This section reports change in volume per atom and maximum gap near the Fermi level of 13 scandium-doped crystals that contain oxygen, computed with PBE in Quantum ESPRESSO 7.5.

| crystal | crystal structure | defect | change in volume (%) | max. gap near the Fermi level (eV) |
|---|---|---|---|---|
| ZrHfO4 | P-4m2 | Sc-doped, cell of 24 atoms | −0.2 | 4.31 |
| Y2O3 | Ia-3 | Sc-doped, cell of 40 atoms | −1.3 | 4.11 |
| ZrHf2TiO8 | I-42m | Sc-doped, cell of 48 atoms | 0.0 | 3.34 |
| BaZrO3 | cubic perovskite | Sc-doped, cell of 40 atoms | 0.0 | 3.26 |
| Al2GaInO6 | R3 | Sc-doped, cell of 40 atoms | 1.2 | 3.12 |
| TiZnO3 | R-3 | Sc-doped, cell of 40 atoms | 0.9 | 3.08 |
| HfSi2SnO8 | I-4m2 | Sc-doped, cell of 48 atoms | 0.3 | 2.79 |
| Sr2ZrTiO6 | I4/m | Sc-doped, cell of 40 atoms | 1.8 | 2.70 |
| HfZn2O4 | spinel | Sc-doped, cell of 28 atoms | −0.7 | 2.68 |
| Ba2HfTiO6 | P4/mmm | Sc-doped, cell of 40 atoms | 1.8 | 2.36 |
| Ba2ZrTiO6 | Fm-3m | Sc-doped, cell of 40 atoms | 1.9 | 2.35 |
| TiGeO4 | Cmmm | Sc-doped, cell of 24 atoms | 2.2 | 1.62 |
| CaSnO3 | cubic perovskite | Sc-doped, cell of 40 atoms | 0.7 | 1.36 |

The largest maximum gap near the Fermi level in the table belongs to Sc-doped ZrHfO4 (4.31 eV), the smallest to Sc-doped CaSnO3 (1.36 eV). In general, the change in volume per atom is smaller where the maximum gap near the Fermi level is larger. The relation is a tendency, not a rule. The tendency does not hold for Sc-doped Al2GaInO6 compared with Sc-doped HfZn2O4. With a larger maximum gap near the Fermi level (3.12 eV, against 2.68 eV for Sc-doped HfZn2O4), Sc-doped Al2GaInO6 has a larger change in volume per atom, 1.2 % against −0.7 %. A similar maximum gap near the Fermi level does not imply a similar change in volume per atom: Sc-doped Sr2ZrTiO6 and Sc-doped HfZn2O4 have maximum gaps near the Fermi level of 2.70 eV and 2.68 eV, but changes in volume per atom of 1.8 % and −0.7 %.